### Results for single layers, electron affinity, ionisation energy and minimum direct gap

Below are the electron affinity, ionisation energy and minimum direct gap for 8 single layers, calculated with PBEsol+D3 as implemented in GPAW. These calculations start from structures that had already been relaxed with PBEsol.

```
crystal   electron affinity (eV)  ionisation energy (eV)  minimum direct gap (eV)
PbP                          4.5                     5.2                    0.671
As2Te3                       3.7                     4.5                    0.971
GeP                          3.8                     5.5                    1.816
SiP                          3.8                     5.6                    1.824
As2S3                        3.8                     5.8                    2.213
CaMg2I6                      2.7                     6.5                    3.807
As2O3                        1.9                     6.1                    4.187
CaMg2Cl6                     2.9                     8.4                    5.546
```

On the whole, a larger minimum direct gap goes along with a higher ionisation energy in this set. This does not hold for As2Te3 and PbP: the minimum direct gap of As2Te3 is larger (0.971 eV compared with 0.671 eV), but its ionisation energy is lower, 4.5 eV against 5.2 eV.

CaMg2Cl6 has the largest minimum direct gap in the table at 5.546 eV, while PbP has the smallest at 0.671 eV. The 3 crystals that contain phosphorus have a mean minimum direct gap of 1.437 eV, against 3.345 eV for the rest.